Results for crystals of space group R-3m that contain oxygen: band gaps

Using VASP 6.6.1 with mBEEF, we computed the band gaps of 6 crystals of space group R-3m that contain oxygen. The table gives the values. The crystal structures had been relaxed with r2SCAN before these calculations. The mean atomic mass was not a result of the calculations. It follows from the formula.

```
crystal  band gap (eV)  mean atomic mass (u)
CaLaPO            2.57                  56.5
LaMgPO            2.48                  52.5
LaCdPO            1.88                  74.6
LaZnPO            1.58                  62.8
LaCuPO            0.00                  62.4
VGaO2             0.00                  38.2
```

The mean atomic mass hardly separated LaZnPO (62.8 u) from LaCuPO (62.4 u). The band gap did: 1.58 eV for LaZnPO, 0.00 eV for LaCuPO. In this table, the mean atomic mass and the band gap showed no clear relation to each other.